### Results for lead-doped crystals: maximum atomic spin moment, change in volume per atom, distance to the site's neighbours and maximum gap near the Fermi level

The maximum atomic spin moment, change in volume per atom, distance to the site's neighbours and maximum gap near the Fermi level of 11 lead-doped crystals were computed with r2SCAN+rVV10. The unnamed code was used for all runs, and the table shows the results.

| crystal | crystal structure | defect | max. spin moment of an atom (μB) | change in volume (%) | mean distance to neighbours (Å) | max. gap near the Fermi level (eV) |
|---|---|---|---|---|---|---|
| Ga2Te5 | I4/m | Pb-doped, cell of 56 atoms | 0.11 | 1.1 | 2.980 | 0.491 |
| Ga2S3 | P6_1 | Pb-doped, cell of 30 atoms | 0.24 | 4.1 | 2.685 | 1.549 |
| YAlO3 | Pnma | Pb-doped, cell of 40 atoms | 0.22 | 6.3 | 2.212 | 2.703 |
| Y2O3 | Ia-3 | Pb-doped, cell of 40 atoms | 0.20 | 0.7 | 2.364 | 2.850 |
| Ga2InP3 | I-4m2 | Pb-doped, cell of 30 atoms | 0.10 | 1.5 | 2.670 | 0.956 |
| Zn2AlCuS4 | I-42m | Pb-doped, cell of 40 atoms | 0.13 | 2.7 | 2.652 | 1.478 |
| K2Al2Sb2O7 | P-3m1 | Pb-doped, cell of 26 atoms | 0.16 | 1.6 | 2.085 | 2.978 |
| YGaO3 | P6_3cm | Pb-doped, cell of 30 atoms | 0.21 | 4.2 | 2.260 | 1.687 |
| LiTaO3 | R3c | Pb-doped, cell of 40 atoms | 0.15 | 1.6 | 2.131 | 3.123 |
| ScVO4 | I4_1/a | Pb-doped, cell of 24 atoms | 0.21 | 4.9 | 2.052 | 2.390 |
| Mg2InAgTe4 | I-42m | Pb-doped, cell of 40 atoms | 0.12 | 1.0 | 2.995 | 0.903 |

- In general, a larger change in volume per atom goes with a larger maximum atomic spin moment.
- Pb-doped Ga2InP3 and Pb-doped Y2O3 break the tendency. With 1.5 %, Pb-doped Ga2InP3 has a larger change in volume per atom than Pb-doped Y2O3, which has 0.7 %. Yet the maximum atomic spin moment of Pb-doped Ga2InP3, 0.10 μB, is smaller than that of Pb-doped Y2O3, 0.20 μB.
- The largest change in volume per atom belongs to Pb-doped YAlO3, at 6.3 %. The smallest belongs to Pb-doped Y2O3, at 0.7 %.